Computed minimum direct gaps for crystals that contain silicon

Take 8 crystals that contain silicon. Their minimum direct gaps, as listed below, were obtained from revPBE+D3(BJ) calculations in CP2K. The atoms were not relaxed in these runs. That step had been done before, with PBE. One column is different. The mean atomic mass comes from the formula, not from the calculations.

```
crystal            mean atomic mass (u)  minimum direct gap (eV)
Si5SnC6 (P3m1)                       28                      2.6
Si3N4 (P6_3/m)                       20                      4.5
SnSiO4 (I4_1/amd)                    35                      1.8
Si4SnC5 (R3m)                        29                      2.7
SiO2 (C2)                            20                      6.9
Si3N4 (P31c)                         20                      4.8
Si3P4 (P6_3)                         30                      0.7
Si2GeSn3N8 (Pm)                      43                      1.1
```

SiO2 has the largest minimum direct gap here, 6.9 eV. Si3P4 has the smallest, 0.7 eV. Put the minimum direct gap next to the mean atomic mass. Where the minimum direct gap is larger, the mean atomic mass is mostly lower. Not every pair follows this. For SnSiO4, the minimum direct gap is 1.8 eV, above the 0.7 eV of Si3P4. But the mean atomic mass of SnSiO4 is 35 u, which is higher than the 30 u of Si3P4. 4 of the crystals contain tin. Their average minimum direct gap comes to 2.1 eV. The other crystals average 4.2 eV.